### Calculated formation energy and mean nearest-neighbour distance of crystals of space group P4/mbm

For 12 crystals of space group P4/mbm, the formation energy and mean nearest-neighbour distance were calculated with PBEsol, using the unnamed plane-wave code, and the results are collected in the table.

| crystal | formation energy (eV/atom) | mean nearest-neighbour distance (Å) |
|---|---|---|
| Mg2NiIr5B2 | −0.3621 | 2.28 |
| GaTlTeSe | −0.4249 | 2.68 |
| Ti2IrSi2 | −0.9654 | 2.45 |
| Hf3Ge2 | −0.7725 | 2.68 |
| Ti2RuSi2 | −0.8449 | 2.44 |
| La2Pd2Pb | −0.8256 | 2.92 |
| PbSeS | −0.3310 | 2.52 |
| Nb3C2 | −0.2712 | 2.31 |
| Th3Al2 | −0.2113 | 3.00 |
| SnSeS | −0.2482 | 2.50 |
| Mo3B2 | −0.4324 | 2.19 |
| Ti2PtSi2 | −0.9698 | 2.44 |

In these data the formation energy does not follow the mean nearest-neighbour distance in any evident way. The mean nearest-neighbour distance spans from 2.19 Å for Mo3B2 to 3.00 Å for Th3Al2.